### Density of states near the Fermi level and surface energy in a set of films with (10-10) faces

The following table holds calculated values. It gives the density of states near the Fermi level and surface energy for 10 films with (10-10) faces. The calculations used r2SCAN in VASP.

| crystal | crystal structure | film | DOS within 0.2 eV of the Fermi level (states/eV per atom) | surface energy (J/m²) |
|---|---|---|---|---|
| Ir(10-10) | hcp | 11.8 Å | 1.348 | 2.47 |
| ScAgGe(10-10) | P-62m | 7.9 Å | 0.513 | 1.40 |
| Zn5Au(10-10) | P-62m | 16.5 Å | 0.194 | 1.00 |
| Co2PdSi6(10-10) | P-3m1 | 6.5 Å | 0.435 | 1.78 |
| HfAlNi(10-10) | P-62m | 5.9 Å | 0.755 | 2.45 |
| CaMg2(10-10) | P6_3/mmc | 16.2 Å | 0.688 | 0.69 |
| MgSc2N(10-10) | P6_3/mmc | 8.3 Å | 0.896 | 1.46 |
| Ba2Sr7(10-10) | P-3m1 | 11.6 Å | 1.669 | 0.42 |
| NbN(10-10) | NiAs type | 12.8 Å | 0.345 | 2.45 |
| Ti3Sn(10-10) | P6_3/mmc | 5.1 Å | 1.743 | 1.64 |

Sorting these crystals by surface energy gives no clear pattern in the density of states near the Fermi level. The highest density of states near the Fermi level belongs to Ti3Sn(10-10). The lowest density of states near the Fermi level belongs to Zn5Au(10-10). In surface energy, Ir(10-10) and NbN(10-10) hardly differ (2.47 J/m² and 2.45 J/m²). In density of states near the Fermi level they differ clearly (1.348 states/eV per atom and 0.345 states/eV per atom).